### Crystals that contain selenium: formation energy and density

Below are the formation energy and density of 15 crystals that contain selenium, each calculated with LDA using SIESTA 5.4.2.

```
crystal,structure,formation energy (eV/atom),density (g/cm³)
LiTi3Se6,P-3m1,-1.269,5.37
LiSe,P6_3/mmc,-0.955,3.89
Zn6SeS5,P3m1,-0.814,4.49
ZnGaInSe4,I-4,-0.585,5.58
Zn5TeSe2S2,Imm2,-0.572,5.12
HfSn3Se8,P-3m1,-0.568,6.54
Sn5Se3S2,R-3m,-0.560,5.90
Al5Ga2InTe3Se5,Pm,-0.506,4.51
InSbSe3,R3m,-0.424,6.19
Re2Mo2Se7S,P3m1,-0.421,8.42
GaCuSe2,I-42d,-0.394,5.63
Pt3Te2Se4,P3m1,-0.313,10.08
InAuSe2,P-4m2,-0.156,7.19
AgSe,rock salt,0.006,7.95
Mo8TeSe3,P3m1,0.249,9.32
```

As a rule, the density is higher where the formation energy is higher, with some exceptions. I note an exception in Al5Ga2InTe3Se5 and ZnGaInSe4. The formation energy is -0.506 eV/atom for Al5Ga2InTe3Se5 and -0.585 eV/atom for ZnGaInSe4, and the density is 4.51 g/cm³ and 5.58 g/cm³, so the density of Al5Ga2InTe3Se5 is lower. A second exception: GaCuSe2 has the higher formation energy (-0.394 eV/atom against -0.568 eV/atom for HfSn3Se8), yet its density is lower (5.63 g/cm³ against 6.54 g/cm³).

Volumes from LDA are usually slightly smaller than measured ones, which makes the densities slightly too high. A calculation like this cannot tell me whether all of these crystals can be made. Some of them are known only on paper.